For 7 point defects in crystals that contain boron, the density of states near the Fermi level, maximum atomic spin moment and defect formation energy were obtained from PBEsol calculations carried out with VASP, and the results are collected in the following table.

```
crystal  crystal structure                                                                        defect  DOS within 0.4 eV of the Fermi level (states/eV per atom)  max. spin moment of an atom (μB)  defect formation energy (eV)
Fe6Ge2B              P-62m                                           Fe-on-Ge antisite, cell of 27 atoms                                                       0.78                              2.33                         1.362
Fe2MoB4               Immm                                     B vacancy (9-fold site), cell of 34 atoms                                                       0.57                              1.88                         1.475
Mg2MnB6               C2/m                                                  Mg vacancy, cell of 26 atoms                                                       0.35                              2.26                         2.249
FeCoB                 Ima2  Co-on-Fe antisite, +1.5% biaxial strain in the (001) plane, cell of 24 atoms                                                       0.87                              2.00                         0.207
MnCrB2                Amm2                                           Mn-on-Cr antisite, cell of 24 atoms                                                       0.77                              1.57                         0.075
NbFeB                P-62m                                     B vacancy (6-fold site), cell of 26 atoms                                                       0.53                              0.32                         2.041
FeNi3B4                 Pm                                                  Fe vacancy, cell of 31 atoms                                                       0.40                              0.56                         2.363
```

A higher defect formation energy is usually accompanied by a lower density of states near the Fermi level in this table. Not every pair follows the trend. The Fe-on-Ge antisite in Fe6Ge2B, whose defect formation energy is higher than that of the Mn-on-Cr antisite in MnCrB2 (1.362 eV versus 0.075 eV), has a density of states near the Fermi level of 0.78 states/eV per atom, which is higher than the 0.77 states/eV per atom found for the Mn-on-Cr antisite in MnCrB2. The density of states near the Fermi level ranges from 0.35 states/eV per atom for the Mg vacancy in Mg2MnB6 to 0.87 states/eV per atom for the Co-on-Fe antisite in FeCoB. Defect energies are for neutral defects, with atoms exchanged with the pure elements.